Maximum atomic spin moment and formation energy of crystals that contain lanthanum

What the table holds is the maximum atomic spin moment and formation energy of 8 crystals that contain lanthanum, and every value comes from a PBE calculation run in VASP.

| crystal | structure | max. spin moment of an atom (μB) | formation energy (eV/atom) |
|---|---|---|---|
| La3Fe7Si2 | P6_3/mmc | 2.3 | -0.163 |
| LaMg2Mn9 | P6_3/mmc | 2.7 | 0.212 |
| La2Al6NiPd | P4mm | 0.0 | -0.634 |
| LaCr2P2 | Pmmn | 3.1 | -0.634 |
| La5Al9Ni6 | R-3m | 0.0 | -0.268 |
| La6Ni6As17 | I-43m | 0.0 | -0.772 |
| LaMg4Ni | P-62m | 0.0 | -0.149 |
| La11MnNi3Ge6 | Cm | 3.2 | -0.634 |

Sorting these crystals by maximum atomic spin moment tells us nothing clear about their formation energy. Split the table into the 5 crystals that contain nickel and the others, and the mean formation energy is -0.491 eV/atom for the first group and -0.195 eV/atom for the second.